Maximum shift of a host atom and outward shift of the neighbours of point defects in crystals that contain cobalt

Calculations with PBE in VASP 6.6.1 gave the maximum shift of a host atom and outward shift of the neighbours of 7 point defects in crystals that contain cobalt shown in the table.

| crystal | crystal structure | defect | max. shift of a host atom (Å) | mean outward shift of neighbours (Å) |
|---|---|---|---|---|
| CoCO3 | R-3c | Co vacancy, cell of 39 atoms | 0.23 | 0.19 |
| Co3O4 | Fd-3m | Co vacancy (6-fold site), cell of 27 atoms | 0.22 | 0.17 |
| BeCo2O3 | Imm2 | Co vacancy, cell of 29 atoms | 0.17 | 0.11 |
| CoPd | R-3m | Pd-on-Co antisite, cell of 32 atoms | 0.06 | 0.05 |
| Ti2CoNiSi2 | Pmn2_1 | Ni-on-Ti antisite (site 2 of 2), cell of 24 atoms | 0.08 | -0.02 |
| CoRh | R-3m | Co-on-Rh antisite, cell of 32 atoms | 0.05 | -0.03 |
| CaCo2As2 | I4/mmm | Co vacancy, cell of 24 atoms | 0.14 | -0.14 |

Crystals with a larger outward shift of the neighbours tend to have a larger maximum shift of a host atom. The tendency does not hold for the Pd-on-Co antisite in CoPd compared with the Co vacancy in CaCo2As2. Although the Pd-on-Co antisite in CoPd has the larger outward shift of the neighbours (0.05 Å, against -0.14 Å for the Co vacancy in CaCo2As2), its maximum shift of a host atom of 0.06 Å is smaller than the 0.14 Å of the Co vacancy in CaCo2As2. Mean outward shift of the neighbours: 0.16 Å for the 3 crystals that contain oxygen, -0.04 Å for the rest. Outward shift of the neighbours ranges from -0.14 Å for the Co vacancy in CaCo2As2 to 0.19 Å for the Co vacancy in CoCO3.